Below you will find 13 crystals that contain phosphorus with their density of states near the Fermi level and volume per atom, all of them computed with PBE+D3(BJ) in VASP.

| crystal | structure | DOS within 0.2 eV of the Fermi level (states/eV per atom) | volume per atom (Å³) |
|---|---|---|---|
| MoPI | P6_3mc | 0.25 | 19.881 |
| CdHgPF | P-6m2 | 0.14 | 21.438 |
| TaPbPCl | P3m1 | 0.35 | 22.545 |
| TaPC2 | P6_3mc | 0.70 | 11.551 |
| Ga2B3PN4 | R3m | 0.15 | 9.134 |
| SbAsP2Cl2 | P-6m2 | 0.55 | 24.426 |
| Mo2PS2 | R-3m | 0.64 | 15.776 |
| WPBr | P-6m2 | 0.82 | 17.758 |
| Bi2Sb2P3I3 | Cm | 0.33 | 30.387 |
| AlInP2 | P-3m1 | 0.40 | 21.493 |
| SbP2 | P2_1/m | 0.38 | 19.677 |
| BiP | WC type | 0.47 | 24.129 |
| VInP2Cl2 | Cm | 0.52 | 23.573 |

WPBr has the highest density of states near the Fermi level in the table, 0.82 states/eV per atom, and CdHgPF the lowest, 0.14 states/eV per atom. The volume per atom does not follow the density of states near the Fermi level in any obvious pattern here.